# Table of minimum optical phonon frequency, elastic constant C12 and elastic constant C11 for crystals that contain yttrium

Below are 19 crystals that contain yttrium with their minimum optical phonon frequency, elastic constant C12 and elastic constant C11. The values come from MACE-MPA-0 calculations run in MACE. Unlike the other columns, the mean atomic mass needs no calculation. The formula fixes it.

```
crystal	min. optical phonon at Γ (cm⁻¹)	C12 (GPa)	mean atomic mass (u)	C11 (GPa)
Y6ZnInC2 (P4/mmm)	66.4	41	74	142
Y2Ni3SbCl (R3m)	59.3	78	73	56
YTaCu2Si4 (P4mm)	96.8	92	64	184
La2Lu2Y2O9 (P3m1)	42.2	146	63	191
YBiO4 (I4_1/amd)	11.2	53	60	136
La3YCl4O4 (I4mm)	48.8	40	59	138
Lu2YAlO6 (R32)	-169.0	152	56	244
Y2GaInS6 (P-6m2)	-136.4	65	55	82
YNbSi4 (I4/mmm)	-77.1	37	49	157
LiYSeO (P3m1)	74.1	69	48	101
BaY2FeO6 (R-3)	49.8	82	47	179
Y2ZnO4 (R3m)	79.7	133	44	222
Y2NiO4 (I4/mmm)	-65.1	73	43	315
LaYTi2O6 (P4/mmm)	-125.9	144	42	354
Y2Sc2GaN5 (R3m)	70.5	115	41	328
YScMn2O6 (P-3m1)	-64.7	131	34	226
YAl3Ga2N6 (P3m1)	75.4	123	33	394
YSc2AlN4 (R-3m)	125.2	122	33	351
YScTi2O6 (P-3m1)	81.5	169	33	248
```

Where the elastic constant C11 is higher, the mean atomic mass is mostly lower. Not every crystal fits. YTaCu2Si4 has the higher elastic constant C11 (184 GPa, against 101 GPa for LiYSeO) but the higher mean atomic mass (64 u, against 48 u). The elastic constant C11 of Lu2YAlO6 is 244 GPa, close to the 248 GPa of YScTi2O6. The mean atomic mass, however, is 56 u for Lu2YAlO6 and 33 u for YScTi2O6. Some frequencies in the table may be negative. These are imaginary frequencies, and they show that the structure would not stay in this form.